This table holds the density of states near the Fermi level and distance to the site's neighbours that I calculated for 14 point defects in crystals that contain aluminium. The calculations were done with r2SCAN in VASP.

```
crystal   crystal structure                      defect  DOS within 0.4 eV of the Fermi level (states/eV per atom)  mean distance to neighbours (Å)
TiAl                 P4/mmm  In-doped, cell of 32 atoms                                                      0.797                             2.90
V2AlC              P6_3/mmc   P-doped, cell of 32 atoms                                                      0.589                             2.17
AlNi              CsCl type                    12.5% Hf                                                      0.469                             2.57
AlGaNi2             Heusler  Zn-doped, cell of 32 atoms                                                      0.450                             2.51
Al2Cu2Rh                R3m                    12.5% Si                                                      0.442                             2.63
YAl2            cubic Laves  Ge-doped, cell of 24 atoms                                                      0.420                             2.81
Al10CoMo                R-3                     2.5% Zn                                                      0.420                             2.77
Al                      fcc                     3.7% Ta                                                      0.406                             2.80
Al5Cu                 P-3m1  Pb-doped, cell of 24 atoms                                                      0.367                             2.88
AlAg                   P3m1                      25% Zn                                                      0.297                             2.81
Al3NiPt                P3m1  Fe-doped, cell of 30 atoms                                                      0.296                             2.54
Al6CoNi               P-6m2  Fe-doped, cell of 32 atoms                                                      0.260                             2.56
Al5Mo                P6_322  Ga-doped, cell of 36 atoms                                                      0.189                             2.78
Al2AsN                 P3m1  Si-doped, cell of 36 atoms                                                      0.111                             2.40
```

No clear connection between the distance to the site's neighbours and the density of states near the Fermi level shows up in these results.